Results for point defects in crystals that contain oxygen: gap between filled and empty levels and maximum atomic spin moment

This table gives the gap between filled and empty levels and maximum atomic spin moment of 10 point defects in crystals that contain oxygen. The values are results of calculations with revTPSS in VASP 6.6.1. A prior relaxation with r2SCAN provided the crystal structures.

| crystal | crystal structure | defect | gap between filled and empty levels (eV) | max. spin moment of an atom (μB) |
|---|---|---|---|---|
| GeSnO4 | I-4m2 | In-doped, cell of 30 atoms | 0.00 | 0.14 |
| SiCO4 | I4_1md | As-doped, cell of 24 atoms | 0.08 | 0.27 |
| BeO | P4_2/mnm | Ga-doped, cell of 32 atoms | 0.00 | 0.30 |
| MgZn2O3 | R3 | Zn vacancy (site 2 of 2), cell of 23 atoms | 0.00 | 0.32 |
| TaAgO3 | R-3c | Ta vacancy, cell of 39 atoms | 0.08 | 0.34 |
| SnSiO4 | P2_1 | Ta-doped, cell of 24 atoms | 0.22 | 0.36 |
| LaY2AlO6 | R3 | 16.7% N | 1.00 | 0.50 |
| ScInO3 | R-3 | In vacancy, cell of 39 atoms | 0.48 | 0.54 |
| K2WO4 | C2/m | Nb-doped, cell of 28 atoms | 0.42 | 0.57 |
| MgZnO2 | Pm | Cu-doped, cell of 24 atoms | 0.19 | 0.62 |

A trend is visible. Crystals with a larger gap between filled and empty levels mostly show a larger maximum atomic spin moment. LaY2AlO6 with 16.7% N is an exception. Its gap between filled and empty levels is larger than that of Cu-doped MgZnO2 (1.00 eV against 0.19 eV). Yet its maximum atomic spin moment, 0.50 μB, is smaller than that of Cu-doped MgZnO2, 0.62 μB.